We calculated the band gaps of 9 crystals of space group Cm with PBEsol, using GPAW 26.7.0, and collect the results here. We took the structures as relaxed with r2SCAN and did not relax them again. The mean atomic mass is included for reference and follows from the formula, not from any calculation.

| crystal | mean atomic mass (u) | band gap (eV) |
|---|---|---|
| Hf7TiC5 | 104.4 | 0.00 |
| CaMg2CdSe4 | 64.6 | 1.80 |
| Ta2Nb2AsP3 | 89.4 | 0.00 |
| GaInAs2 | 83.6 | 0.00 |
| CaMg2CdS4 | 41.2 | 2.36 |
| MnCdS2 | 57.9 | 1.08 |
| CaMg2CdO4 | 33.1 | 1.72 |
| AlGaIn4Sb2P4 | 77.0 | 0.40 |
| Al3As2P | 43.6 | 1.29 |

- Crystals with a higher mean atomic mass mostly have a smaller band gap, though the trend is not strict.
- Compare CaMg2CdSe4 and Al3As2P. The mean atomic mass is higher for CaMg2CdSe4 (64.6 u against 43.6 u), but the band gap of CaMg2CdSe4 is larger (1.80 eV against 1.29 eV), contrary to the trend.
- Averaged over the 3 crystals that contain calcium, the band gap is 1.96 eV. For the rest of the table it is 0.46 eV.
- Along CaMg2CdO4 1.72 eV, CaMg2CdS4 2.36 eV, CaMg2CdSe4 1.80 eV, where one element moves down its group, the band gap shows no steady trend.

Band gaps calculated with PBEsol are usually smaller than measured ones.